# Calculated band gap and formation energy of crystals of space group Pm that contain phosphorus

The band gap and formation energy of 8 crystals of space group Pm that contain phosphorus were calculated with PBEsol, using ABINIT, and are collected in the table. Unlike the other columns, the mean atomic mass comes directly from the formula.

| crystal | mean atomic mass (u) | band gap (eV) | formation energy (eV/atom) |
|---|---|---|---|
| AlGa3As2P2 | 55.99 | 1.2 | −0.3865 |
| Al2Ga2As3P | 56.14 | 1.0 | −0.3892 |
| Ca12As3PN4 | 39.64 | 0.9 | −1.1711 |
| AlGa2In5P8 | 61.77 | 0.8 | −0.2785 |
| Al3Ga3Sb2As2P2 | 62.12 | 0.6 | −0.2941 |
| Al3GaSbAs2P | 56.66 | 0.6 | −0.3332 |
| AlGaIn5BP8 | 58.09 | 0.4 | −0.1685 |
| Ga2Sb2AsP3 | 68.85 | 0.0 | 0.0064 |

The extremes of formation energy are Ga2Sb2AsP3 with 0.0064 eV/atom and Ca12As3PN4 with −1.1711 eV/atom. There is a general tendency for the formation energy to increase with the mean atomic mass. The tendency does not hold for Al3Ga3Sb2As2P2 and AlGaIn5BP8. Although Al3Ga3Sb2As2P2 has the higher mean atomic mass of the two (62.12 u, 58.09 u), its formation energy of −0.2941 eV/atom is lower than the −0.1685 eV/atom of AlGaIn5BP8. Band gaps calculated with PBEsol are usually smaller than measured ones.